Point defects in crystals that contain molybdenum: change in volume per atom and distance to the site's neighbours

This screening covers 7 point defects in crystals that contain molybdenum. For each crystal, the change in volume per atom and distance to the site's neighbours were computed at the PBE+D3(BJ) level using VASP 6.6.1.

| crystal | crystal structure | defect | change in volume (%) | mean distance to neighbours (Å) |
|---|---|---|---|---|
| CdMoTeO6 | P-42_1m | Al-doped, cell of 36 atoms | -3.98 | 1.8404 |
| MoSe2 | P6_3/mmc | 6.25% P, −3% biaxial strain in the (0001) plane | -1.84 | 2.3886 |
| ReMoSeS3 | P3m1 | P-doped, −3% biaxial strain in the (0001) plane, cell of 24 atoms | -1.10 | 2.4508 |
| VMoTe2S2 | P-6m2 | Al-doped, cell of 24 atoms | 0.64 | 2.4339 |
| Mo4Se3S5 | Pm | 20% Cl | 0.74 | 2.5303 |
| MoSeS | P-6m2 | In-doped, cell of 24 atoms | 2.32 | 2.7103 |
| WMoSe4 | P-3m1 | 16.7% Sb | 2.34 | 2.7241 |

Of all crystals listed, WMoSe4 with 16.7% Sb has the largest distance to the site's neighbours (2.7241 Å). Al-doped CdMoTeO6 has the smallest distance to the site's neighbours (1.8404 Å). The distance to the site's neighbours generally increases with the change in volume per atom. This holds for most, though not necessarily all, of the crystals. Al-doped VMoTe2S2 and P-doped ReMoSeS3 run against this trend. Al-doped VMoTe2S2 has the larger change in volume per atom (0.64 % against -1.10 %). Yet its distance to the site's neighbours is smaller, at 2.4339 Å against 2.4508 Å.